Each row is one of 8 films with (001) faces. The columns give the surface energy and mean nearest-neighbour distance. These are calculated values (PBE, CP2K).

```
crystal,crystal structure,film,surface energy (J/m²),mean nearest-neighbour distance (Å)
PdTe2(001),Pa-3,6.6 Å,0.2,2.749
TiGe2(001),Fddd,8.7 Å,1.5,2.646
PtSn4(001),Ccce,6.5 Å,0.6,2.693
ZrHfO4(001),P2_1/c,10.7 Å,1.3,2.013
GeO2(001),P4_2/mnm,8.7 Å,1.9,1.847
CoSi(001),P2_13,11.1 Å,2.0,2.310
IrO2(001),rutile,6.3 Å,2.3,1.916
NbC(001),rock salt,8.9 Å,1.5,2.143
```

Crystals with a larger mean nearest-neighbour distance tend to have a lower surface energy. Compare CoSi(001) (mean nearest-neighbour distance 2.310 Å, surface energy 2.0 J/m²) with ZrHfO4(001) (mean nearest-neighbour distance 2.013 Å, surface energy 1.3 J/m²). CoSi(001) has the larger mean nearest-neighbour distance, yet the higher surface energy.